### Crystals of space group R-3 that contain oxygen, computed band gaps

The table below lists the band gaps of 14 crystals of space group R-3 that contain oxygen, calculated with PBEsol in FLEUR. The mean atomic mass listed in the table is not a calculated result. It follows directly from the chemical formula.

```json
[
  {"crystal": "HfTa3O8", "band gap (eV)": 0.000, "mean atomic mass (u)": 71},
  {"crystal": "LuSbO3", "band gap (eV)": 2.785, "mean atomic mass (u)": 69},
  {"crystal": "MgTiBi2O6", "band gap (eV)": 2.482, "mean atomic mass (u)": 59},
  {"crystal": "Ba2SrTeO6", "band gap (eV)": 3.428, "mean atomic mass (u)": 59},
  {"crystal": "La4Zr2HfO12", "band gap (eV)": 4.045, "mean atomic mass (u)": 58},
  {"crystal": "SrSnO3", "band gap (eV)": 2.819, "mean atomic mass (u)": 51},
  {"crystal": "Sr2TaAlO6", "band gap (eV)": 3.638, "mean atomic mass (u)": 48},
  {"crystal": "La2MgTiO6", "band gap (eV)": 3.256, "mean atomic mass (u)": 45},
  {"crystal": "Ca3WO6", "band gap (eV)": 3.387, "mean atomic mass (u)": 40},
  {"crystal": "NaSbO3", "band gap (eV)": 2.828, "mean atomic mass (u)": 39},
  {"crystal": "Mg6WSeO12", "band gap (eV)": 2.805, "mean atomic mass (u)": 30},
  {"crystal": "MgFeO3", "band gap (eV)": 0.000, "mean atomic mass (u)": 26},
  {"crystal": "Al3GaO6", "band gap (eV)": 4.698, "mean atomic mass (u)": 25},
  {"crystal": "Li8CeO6", "band gap (eV)": 2.627, "mean atomic mass (u)": 19}
]
```

The mean atomic mass and the band gap do not appear to be related in any clear way here.